Bulk modulus and lattice parameter a for a set of crystals of space group Pm-3m that contain sulfur

The table lists 14 crystals of space group Pm-3m that contain sulfur together with their bulk modulus and lattice parameter a, calculated with r2SCAN in the unnamed code.

| crystal | bulk modulus (GPa) | a (Å) |
|---|---|---|
| Pb4Se3S | 53 | 6.134 |
| La4Se3S | 76 | 6.056 |
| Pb4SeS3 | 56 | 6.033 |
| CaSn3Se3S | 54 | 5.954 |
| Sn3PbS4 | 59 | 5.854 |
| CaSn3S4 | 59 | 5.787 |
| Yb4Se3S | 58 | 5.761 |
| Yb4SeS3 | 64 | 5.629 |
| Lu3PbS4 | 90 | 5.527 |
| Lu4SeS3 | 106 | 5.426 |
| Zr4Se3S | 121 | 5.416 |
| Sc4Se3S | 92 | 5.401 |
| Cd4S3O | 91 | 5.298 |
| Cd4SO3 | 121 | 4.918 |

The lattice parameter a and the bulk modulus tend to move in opposite directions across the table. A counterexample is provided by La4Se3S and Yb4Se3S. The lattice parameter a is 6.056 Å for La4Se3S and 5.761 Å for Yb4Se3S, so that of La4Se3S is larger. The bulk modulus is 76 GPa for La4Se3S and 58 GPa for Yb4Se3S, so that of La4Se3S is higher.

Although the lattice parameter a of Zr4Se3S (5.416 Å) is close to that of Sc4Se3S (5.401 Å), their bulk modulus differs markedly: 121 GPa against 92 GPa. The mean bulk modulus is 57 GPa over the 3 crystals that contain tin and 84 GPa over the remaining ones.